We run GPAW with MS2 on 9 films that contain aluminium and report their calculated electron affinity, ionisation energy and minimum direct gap in the table. The crystal structures stem from an earlier PBEsol relaxation.

\begin{tabular}{lrrrrr}
\hline
crystal & crystal structure & film & electron affinity (eV) & ionisation energy (eV) & minimum direct gap (eV) \\
\hline
AlGaO3(10-11) & R-3 & 8.1 Å & 4.30 & 7.417 & 3.2 \\
GaAlAs2(11-20) & R3m & 4.0 Å & 3.70 & 5.641 & 2.2 \\
GaAlP2(11-20) & R3m & 11.6 Å & 4.37 & 5.829 & 1.9 \\
Al2Ga2GeO8(001) & C2/m & 15.2 Å & 5.15 & 6.933 & 1.8 \\
AlGaAsP(010) & Pmc2\_1 & 6.8 Å & 3.97 & 5.413 & 1.7 \\
AlGaInAs3(11-20) & P3m1 & 8.2 Å & 4.04 & 5.296 & 1.6 \\
Al4GaP5(100) & I-4 & 8.6 Å & 4.82 & 5.736 & 1.2 \\
AlGa2As2N(100) & I-4m2 & 3.7 Å & 4.36 & 4.985 & 0.6 \\
AlIn2N3(110) & – & 11 Å, Al at the surface & 4.89 & 5.344 & 0.5 \\
\hline
\end{tabular}

Where the ionisation energy is higher, the minimum direct gap is usually larger too. Al2Ga2GeO8(001) and GaAlAs2(11-20) run against this tendency: Al2Ga2GeO8(001) has the higher ionisation energy of the two (6.933 eV against 5.641 eV), yet its minimum direct gap, 1.8 eV, is smaller than that of GaAlAs2(11-20), 2.2 eV.